### Defect formation energy and outward shift of the neighbours of point defects in crystals that contain germanium

The defect formation energy and outward shift of the neighbours of 6 point defects in crystals that contain germanium were calculated with LDA in GPAW and are tabulated below.

```
crystal	crystal structure	defect	defect formation energy (eV)	mean outward shift of neighbours (Å)
Zr2Ge2SeS	P4mm	Se vacancy, cell of 23 atoms	3.53	-0.011
Si7Ge	R3m	Ge vacancy, cell of 31 atoms	3.18	-0.197
Si5Ge	C2/m	Ge vacancy, cell of 35 atoms	3.11	-0.276
Si2Ge	P3m1	Si vacancy (site 5 of 8), cell of 47 atoms	2.97	-0.527
Si2GeSn	Pmm2	Si vacancy (next to 2 Si and 2 Sn), +2% biaxial strain in the (001) plane, cell of 31 atoms	2.29	-0.255
V3Ge	Pm-3n	Ge-on-V antisite, cell of 32 atoms	1.78	0.045
```

The Se vacancy in Zr2Ge2SeS has the highest defect formation energy in the table, at 3.53 eV, and the Ge-on-V antisite in V3Ge the lowest, at 1.78 eV. No consistent connection between defect formation energy and outward shift of the neighbours appears in the table.

Each defect is neutral, and its energy assumes that atoms are exchanged with the pure elements.